In this exercise we examine 10 point defects in crystals that contain carbon. The table reports their maximum shift of a host atom and density of states near the Fermi level, each calculated with r2SCAN as implemented in VASP 6.6.1.

<table>
<tr><th>crystal</th><th>crystal structure</th><th>defect</th><th>max. shift of a host atom (Å)</th><th>DOS within 0.4 eV of the Fermi level (states/eV per atom)</th></tr>
<tr><td>HfTaNbC3</td><td>P3m1</td><td>Hf-on-Nb antisite, cell of 24 atoms</td><td>0.02</td><td>0.3</td></tr>
<tr><td>Ti3CN2</td><td>P-3m1</td><td>Ti vacancy (next to 6 N), cell of 23 atoms</td><td>0.09</td><td>0.2</td></tr>
<tr><td>Zr2HfCN2</td><td>P3m1</td><td>Zr vacancy (next to 3 C and 3 N), cell of 23 atoms</td><td>0.14</td><td>0.2</td></tr>
<tr><td>HfC</td><td>rock salt</td><td>B interstitial, cell of 33 atoms</td><td>0.24</td><td>0.2</td></tr>
<tr><td>Ti8C5</td><td>R-3m</td><td>Ti vacancy (4-fold site), cell of 25 atoms</td><td>0.11</td><td>0.6</td></tr>
<tr><td>TaC</td><td>NiAs type</td><td>C vacancy, cell of 35 atoms</td><td>0.07</td><td>0.4</td></tr>
<tr><td>Hf3Al2WC2</td><td>P3m1</td><td>W interstitial, cell of 33 atoms</td><td>1.83</td><td>0.4</td></tr>
<tr><td>TiNbC2</td><td>R-3m</td><td>C vacancy, cell of 27 atoms</td><td>0.11</td><td>0.3</td></tr>
<tr><td>Zr2Hf2C3N</td><td>R3m</td><td>C-on-N antisite, cell of 32 atoms</td><td>0.02</td><td>0.1</td></tr>
<tr><td>Zr2Hf2CN3</td><td>R-3m</td><td>N-on-C antisite, cell of 32 atoms</td><td>0.03</td><td>0.3</td></tr>
</table>

No clear tendency links the density of states near the Fermi level with the maximum shift of a host atom in this set of crystals.